Below, 11 films that contain tin with their work function and density of states near the Fermi level, each value calculated at the PBE level in SIESTA 5.4.2. The structures had been relaxed with PBEsol beforehand.

| crystal | crystal structure | film | work function (eV) | DOS within 0.2 eV of the Fermi level (states/eV per atom) |
|---|---|---|---|---|
| Ni3Sn4(001) | C2/m | 15.0 Å | 4.1 | 0.559 |
| LuAuSn(110) | half-Heusler | 11.6 Å | 3.7 | 0.402 |
| PtSn4(001) | Ccce | 12.8 Å | 4.1 | 0.453 |
| FeRu2Sn(110) | Heusler | 4.3 Å | 4.4 | 1.397 |
| TiCo2Sn(110) | Heusler | 6.4 Å | 4.0 | 0.666 |
| Si2GeSnC2(11-20) | P3m1 | 5.2 Å | 4.6 | 0.313 |
| MnNi2Sn(110) | Heusler | 6.3 Å | 4.2 | 0.583 |
| CuPtSn2(11-20) | P-3m1 | 8.2 Å | 4.3 | 0.526 |
| CuAu2Sn3(11-20) | R-3c | 3.7 Å | 4.2 | 0.622 |
| NiCu2Sn(100) | Pmn2_1 | 4.3 Å | 4.4 | 0.592 |
| ZnIrRuSn(110) | P4mm | 8.8 Å | 4.5 | 0.804 |

Knowing the density of states near the Fermi level of a crystal here tells you little about its work function.